## Maximum gap near the Fermi level, maximum shift of a host atom and maximum atomic spin moment of hydrogen interstitials

All 8 hydrogen interstitials in the table were run with r2SCAN in the unnamed plane-wave code, and the columns give maximum gap near the Fermi level, maximum shift of a host atom and maximum atomic spin moment.

| crystal | crystal structure | defect | max. gap near the Fermi level (eV) | max. shift of a host atom (Å) | max. spin moment of an atom (μB) |
|---|---|---|---|---|---|
| Cs2MnTe2 | Ibam | H interstitial, cell of 31 atoms | 1.599 | 0.30 | 4.3 |
| MnCdSe2 | Cm | H interstitial, cell of 33 atoms | 1.194 | 0.31 | 4.3 |
| MnS | R-3m | H interstitial, cell of 29 atoms | 1.414 | 0.21 | 4.3 |
| MgNiO3 | R-3 | H interstitial, cell of 41 atoms | 1.031 | 0.36 | 0.8 |
| Y2O3 | R-3c | H interstitial, cell of 31 atoms | 2.119 | 0.10 | 0.4 |
| CsAgC2 | P4_2/mmc | H interstitial, cell of 33 atoms | 2.026 | 0.57 | 0.2 |
| C | P6_3/mmc | H interstitial, cell of 73 atoms | 1.707 | 0.34 | 0.1 |
| ScAlO3 | R3c | H interstitial, cell of 71 atoms | 5.280 | 0.17 | 0.1 |

- For the H interstitial in MgNiO3 the maximum gap near the Fermi level is 1.031 eV, the smallest in the set, whereas the H interstitial in ScAlO3 reaches 5.280 eV, the largest.
- In general, a larger maximum atomic spin moment goes with a smaller maximum gap near the Fermi level in this table.
- Against the tendency, the H interstitial in Cs2MnTe2 and the H interstitial in MgNiO3 stand the other way round in maximum gap near the Fermi level: the H interstitial in Cs2MnTe2 has the larger maximum atomic spin moment (4.3 μB vs. 0.8 μB), but a maximum gap near the Fermi level of 1.599 eV, which is larger than 1.031 eV.
- Mean maximum gap near the Fermi level: 2.810 eV for the 3 crystals that contain oxygen, 1.588 eV for all the others.